For 13 crystals that contain cobalt, the density and volume per atom were calculated at the MEAM level using LAMMPS. The results are collected in the following table. The mean atomic mass column is derived from the formula of each crystal, not calculated.

```
crystal           density (g/cm³)  volume per atom (Å³)  mean atomic mass (u)
Co9Cu5 (P3m1)               8.825                11.399                 60.58
CoNi (R-3m)                 8.880                10.998                 58.81
CoNi (WC type)              8.866                11.015                 58.81
CoNi2 (C2/m)                8.884                10.986                 58.77
FeCoNi (P3m1)               8.499                11.298                 57.82
Fe3Co4Ni (Amm2)             8.438                11.364                 57.74
FeCo (P2_1/m)               8.326                11.445                 57.39
Fe3Co2Ni (P-3m1)            8.182                11.639                 57.35
Fe4CoNi3 (P4mm)             8.313                11.445                 57.30
Fe3Co (Pmma)                8.060                11.664                 56.62
Fe7Co (Im-3m)               8.009                11.659                 56.23
TiCo (WC type)              6.739                13.159                 53.40
Al7Co (Pmmm)                3.373                15.249                 30.98
```

At one end of the volume per atom range stands Al7Co with 15.249 Å³. At the other end stands CoNi2 with 10.986 Å³. Crystals with a higher density tend to have a smaller volume per atom. Compare Co9Cu5 and FeCoNi: the density is 8.825 g/cm³ for Co9Cu5 and 8.499 g/cm³ for FeCoNi, so Co9Cu5 has the higher density. Its volume per atom, however, is larger: 11.399 Å³ against 11.298 Å³. Density equals the mean atomic mass divided by the volume per atom. For Co9Cu5 the mean atomic mass is 60.58 u, for FeCoNi it is 57.82 u. The heavier atoms of Co9Cu5 more than offset its larger volume per atom, which makes Co9Cu5 the denser crystal. For the 7 entries that contain nickel, the volume per atom averages 11.249 Å³. For all other entries it averages 12.429 Å³.